This table lists the effective hole mass, effective electron mass and mean nearest-neighbour distance of 8 crystals that contain germanium. All values were calculated with vdW-DF-cx in SIESTA 5.4.2.

| crystal | structure | hole mass (mₑ) | electron mass (mₑ) | mean nearest-neighbour distance (Å) |
|---|---|---|---|---|
| GeBi4Te7 | P-3m1 | 0.072 | 0.1 | 3.0814 |
| Ge2SeS | P2_1/m | 0.407 | 0.2 | 2.5269 |
| GeSnS2 | Cmc2_1 | 0.270 | 0.3 | 2.5296 |
| ZnGeO2 | Cmc2_1 | 0.604 | 0.3 | 1.9457 |
| Si3GeO8 | Pmmm | 1.242 | 0.4 | 1.7995 |
| MgGeO2 | P4/nmm | 1.233 | 0.5 | 2.0642 |
| ZrGeO4 | P2_1/c | 1.108 | 0.6 | 1.9231 |
| GeC2O6 | C2 | 2.041 | 0.8 | 1.4396 |

The mean nearest-neighbour distance ranges from 1.4396 Å for GeC2O6 to 3.0814 Å for GeBi4Te7. As a rule, the mean nearest-neighbour distance is smaller where the effective hole mass is larger. This is a tendency, not a strict law. MgGeO2 and ZnGeO2 are an example where the tendency fails: the effective hole mass of MgGeO2 is larger (1.233 mₑ against 0.604 mₑ), and still its mean nearest-neighbour distance, 2.0642 Å, is larger than the 1.9457 Å found for ZnGeO2.